# Density of states near the Fermi level, outward shift of the neighbours and defect formation energy computed for point defects in crystals that contain iridium

Listed below are the density of states near the Fermi level, outward shift of the neighbours and defect formation energy of 18 point defects in crystals that contain iridium. All values were calculated with PBEsol using VASP 6.6.1.

```
crystal	crystal structure	defect	DOS within 0.4 eV of the Fermi level (states/eV per atom)	mean outward shift of neighbours (Å)	defect formation energy (eV)
YIr2Si2	P4/nmm	Y-on-Ir antisite (5-fold site), cell of 30 atoms	0.4	0.34	3.553
LiBeCuIr	F-43m	Li-on-Be antisite, cell of 32 atoms	0.3	0.05	1.390
AlIr	CsCl type	Ir-on-Al antisite, cell of 32 atoms	0.4	0.05	5.759
IrSnO4	I4_1md	Sn-on-Ir antisite, cell of 24 atoms	0.3	0.05	-2.721
IrWO4	Cmmm	Ir-on-W antisite, cell of 24 atoms	0.3	0.04	3.408
NiIrAs	P4/nmm	As-on-Ir antisite, cell of 24 atoms	0.4	0.03	1.567
PtIrMo6	Pm-3	Mo-on-Ir antisite, cell of 32 atoms	1.0	0.01	0.656
Ir3W	P6_3/mmc	W vacancy, cell of 23 atoms	0.6	0.00	1.598
IrRuO4	P-42_1m	Ru-on-Ir antisite, cell of 24 atoms	0.5	-0.01	-0.759
V3Ir	Pm-3n	V vacancy, cell of 31 atoms	0.9	-0.02	3.294
IrRu5	R32	Ru vacancy (next to 3 Ir and 9 Ru), cell of 23 atoms	0.9	-0.02	2.891
Al4Co2NiIr	Pmm2	Al vacancy (next to 2 Co, 4 Ir and 2 Ni), cell of 31 atoms	0.5	-0.02	2.589
Ir	fcc	Ir vacancy, cell of 26 atoms	1.0	-0.03	2.376
IrRu	WC type	Ir vacancy, cell of 35 atoms	1.0	-0.04	2.403
IrRe3	I4/mmm	Ir vacancy, cell of 31 atoms	0.8	-0.05	3.490
PtIrSi2	P2_1/m	Ir vacancy, cell of 31 atoms	0.2	-0.05	2.385
Al5Cu4Ir	P4/m	Cu vacancy, cell of 29 atoms	0.3	-0.08	0.295
SrScIr4	F-43m	Sr vacancy, cell of 23 atoms	0.8	-0.17	2.114
```

Sorting by the density of states near the Fermi level does not bring the defect formation energy into any recognisable order. Among the crystals listed, the defect formation energy is highest for the Ir-on-Al antisite in AlIr at 5.759 eV and lowest for the Sn-on-Ir antisite in IrSnO4 at -2.721 eV. A mean defect formation energy of -0.024 eV is found for the 3 crystals that contain oxygen, compared with 2.424 eV for the rest. Defect energies are given for neutral defects, with atoms exchanged with the pure elements.